# Table: density of states near the Fermi level, surface energy and work function for films with (110) faces

Here we collect 8 films with (110) faces and their density of states near the Fermi level, surface energy and work function. Every value was calculated with PBE, using GPAW 26.7.0.

| crystal | crystal structure | film | DOS within 0.2 eV of the Fermi level (states/eV per atom) | surface energy (J/m²) | work function (eV) |
|---|---|---|---|---|---|
| MgPb(110) | P4/mmm | 15.7 Å | 0.48 | 0.4 | 3.780 |
| In(110) | bcc | 21.5 Å | 0.45 | 0.3 | 3.842 |
| NiCuAgSn(110) | F-43m | 8.9 Å | 0.46 | 0.7 | 4.356 |
| Mo(110) | bcc | 11.2 Å | 0.84 | 2.9 | 4.486 |
| Fe3Co2Ni(110) | P4/mmm | 8.1 Å | 0.71 | 2.0 | 4.782 |
| InAuPdPt(110) | Pmm2 | 7.1 Å | 0.34 | 0.9 | 4.811 |
| MoAsP(110) | Cmc2_1 | 12.4 Å | 0.51 | 1.6 | 4.924 |
| CoSi2(110) | fluorite | 7.6 Å | 0.69 | 1.7 | 4.948 |

There is a rough trend that the density of states near the Fermi level is higher where the surface energy is higher. InAuPdPt(110) and MgPb(110) go the other way. Although the surface energy of InAuPdPt(110) (0.9 J/m²) is higher than that of MgPb(110) (0.4 J/m²), the density of states near the Fermi level of InAuPdPt(110) (0.34 states/eV per atom) is lower than that of MgPb(110) (0.48 states/eV per atom). Mo(110) comes out with the highest density of states near the Fermi level, at 0.84 states/eV per atom, while InAuPdPt(110) has the lowest density of states near the Fermi level, at 0.34 states/eV per atom.